This table gives mean nearest-neighbour distance and density for 13 crystals of three elements. None of these values are measured. They come from PBEsol calculations carried out in VASP.

| crystal | structure | mean nearest-neighbour distance (Å) | density (g/cm³) |
|---|---|---|---|
| Rb2TeSe4 | C2/m | 2.76 | 4.66 |
| Hg4TeSe3 | P3m1 | 2.68 | 7.97 |
| Sc2SnTe4 | I-4m2 | 2.89 | 5.69 |
| Al3Ga5N8 | Cm | 1.91 | 5.10 |
| BaSrAl8 | P4/mmm | 2.81 | 3.27 |
| ScCoTe | P-43m | 2.63 | 6.70 |
| FeCoB2 | P2_1/m | 1.95 | 7.43 |
| CuAgI2 | P3m1 | 2.63 | 5.97 |
| HfNbO4 | Pmn2_1 | 1.95 | 4.68 |
| TiNbGe2 | Cmmm | 2.60 | 7.40 |
| CaLiO2 | P4/mmm | 2.03 | 2.91 |
| Fe2Co3Cu3 | P-4m2 | 2.47 | 9.08 |
| InCuO2 | P4mm | 2.06 | 7.33 |

Looking at the mean nearest-neighbour distance column, the largest value is 2.89 Å for Sc2SnTe4 and the smallest is 1.91 Å for Al3Ga5N8. We see no clear trend connecting the mean nearest-neighbour distance to the density here. Compare Rb2TeSe4 and HfNbO4. Their densities are almost equal, 4.66 g/cm³ and 4.68 g/cm³, while the mean nearest-neighbour distance is 2.76 Å for Rb2TeSe4 and 1.95 Å for HfNbO4.